# Results for crystals that contain scandium: band gaps

The band gaps shown here for 11 crystals that contain scandium come from RPBE calculations run in SIESTA. For the structures, we relied on a prior relaxation with r2SCAN. The mean atomic mass column comes straight from the chemical formula, not from the calculations.

```
crystal	structure	band gap (eV)	mean atomic mass (u)
ScCuTe2	P3m1	0.247	90.9
ScTa2InO8	P2	3.611	54.1
ScTaO4	C2/c	3.733	48.3
ScTaO4	P2/c	4.080	48.3
ScTaO4	P-4m2	2.583	48.3
Sc2AlIn3N6	Pmmm	0.925	45.4
LaYSc2O6	P-3m1	3.316	41.4
Sc2InN3	P-3m1	1.054	41.1
YSc4GaN6	Cmmm	0.259	35.2
Sc4AlN5	Immm	0.262	27.7
Sc2O3	P-3m1	3.451	27.6
```

- Knowing the mean atomic mass of a crystal here doesn't tell you much about its band gap.
- On average, the band gap is 3.462 eV for the 6 crystals that contain oxygen and 0.549 eV for the rest.
- Although the mean atomic mass of LaYSc2O6 (41.4 u) is close to that of Sc2InN3 (41.1 u), the band gap is quite different: 3.316 eV for LaYSc2O6 and 1.054 eV for Sc2InN3.